The band gaps given here for 10 crystals that contain zinc come from r2SCAN+rVV10 calculations in VASP 6.6.1. The structures used here are those relaxed with PBEsol. The mean atomic mass is not calculated but follows from the formula.

| crystal | structure | mean atomic mass (u) | band gap (eV) |
|---|---|---|---|
| Zn3In2Pt3 | Pmm2 | 126.38 | 0.00 |
| MnZnTe2 | R3m | 93.88 | 0.60 |
| ZnHgSiSe2S2 | C2 | 73.73 | 1.44 |
| CaZnAsF | P4/nmm | 49.84 | 1.49 |
| Zn4CdAu2Pt | R-3m | 120.37 | 0.00 |
| MnZn2Au | P4/mmm | 95.67 | 0.00 |
| Ca2ZnN2 | I4/mmm | 34.71 | 0.92 |
| Ti3Zn5 | P4/mmm | 58.81 | 0.00 |
| YZnAu | I4mm | 117.09 | 0.00 |
| Mg2ZnN2 | I4/mmm | 28.40 | 0.68 |

As a rule, the band gap is smaller where the mean atomic mass is higher. MnZnTe2 is an exception: its mean atomic mass is higher than that of Ti3Zn5 (93.88 u against 58.81 u), yet its band gap is larger (0.60 eV against 0.00 eV).